# A table of crystals that contain antimony with their elastic constant C33, elastic constant C13 and shear modulus

Here are 11 crystals that contain antimony. For each one the table gives the elastic constant C33, elastic constant C13 and shear modulus. These are calculated values, from SevenNet-0+D3(BJ) runs in SevenNet 0.13.0.

| crystal | C33 (GPa) | C13 (GPa) | shear modulus (GPa) |
|---|---|---|---|
| Ca4SbAsO (I4mm) | 69.2 | 34.1 | 23 |
| Al3SbAs2 (P3m1) | 111.6 | 40.8 | 22 |
| Al4GaSb2P3 (R3m) | 114.7 | 44.0 | 22 |
| Al2SbAs (P-4m2) | 88.7 | 52.8 | 22 |
| AlGa2InSbAs3 (R3m) | 98.9 | 38.7 | 18 |
| BiSbTeSe2 (R3m) | 56.5 | 35.5 | 15 |
| AlGaIn2Sb4 (R3m) | 66.6 | 35.4 | 13 |
| Sb2Te3 (R-3m) | 56.9 | 36.3 | 12 |
| BiSbTe2S (R3m) | 60.1 | 38.9 | 11 |
| In2BiSb (P-4m2) | 50.9 | 34.1 | 10 |
| In2Sb2Te5Se (R3m) | 45.4 | 32.0 | 7 |

- Here elastic constant C33 and shear modulus mostly rise together. A higher elastic constant C33 usually comes with a higher shear modulus.
- Al3SbAs2 and Ca4SbAsO break the pattern. With 111.6 GPa against 69.2 GPa, Al3SbAs2 has the higher elastic constant C33. Its shear modulus of 22 GPa is lower than the 23 GPa of Ca4SbAsO.
- Of all the crystals here, Ca4SbAsO has the highest shear modulus: 23 GPa. At the other end sits In2Sb2Te5Se, with 7 GPa.
- Split the table in two. The 4 crystals that contain arsenic have a mean shear modulus of 21 GPa. The others have a mean of 13 GPa.